**Data on crystals that contain arsenic: Young's modulus, mean nearest-neighbour distance and bulk modulus**

Each of the 14 crystals that contain arsenic below appears with its Young's modulus, mean nearest-neighbour distance and bulk modulus, computed with PET-MAD-S 1.6 in UPET 0.3.1.

| crystal | Young's modulus (GPa) | mean nearest-neighbour distance (Å) | bulk modulus (GPa) |
|---|---|---|---|
| Na2Mg2SbAs (Pmma) | 33.35 | 2.8430 | 29.3 |
| AlGaSbAs (R3m) | 85.33 | 2.5128 | 59.1 |
| MgZn2AsP (P3m1) | 83.27 | 2.5213 | 72.0 |
| In5Sb4As (I-4m2) | 57.36 | 2.7800 | 45.9 |
| Ta3NbAs4P4 (Cm) | 215.20 | 2.5186 | 131.8 |
| ZnSnSbAs (P-4) | 70.62 | 2.5776 | 50.8 |
| Al6GaInAs2P6 (Cm) | 107.43 | 2.3887 | 74.0 |
| In4As3P (Pc) | 65.91 | 2.5987 | 57.6 |
| Al12Sb3As8P (Cm) | 92.75 | 2.4729 | 62.8 |
| AlB4As5 (R3m) | 207.71 | 2.1021 | 108.8 |
| AlGa3In4Sb4As4 (R3m) | 69.46 | 2.5517 | 51.7 |
| TaAsP (Cm) | 217.63 | 2.5173 | 135.9 |
| Al3GaSbAs2P (Amm2) | 93.68 | 2.4477 | 65.1 |
| GaIn2As3 (I-4m2) | 76.77 | 2.5611 | 57.4 |

Of all entries, Na2Mg2SbAs has the largest mean nearest-neighbour distance (2.8430 Å) and AlB4As5 the smallest (2.1021 Å). In general, a higher Young's modulus goes with a smaller mean nearest-neighbour distance in this table, though not in every case. One case against the tendency: Ta3NbAs4P4, with a higher Young's modulus than Al12Sb3As8P (215.20 GPa against 92.75 GPa), has a mean nearest-neighbour distance of 2.5186 Å, which is larger than the 2.4729 Å of Al12Sb3As8P.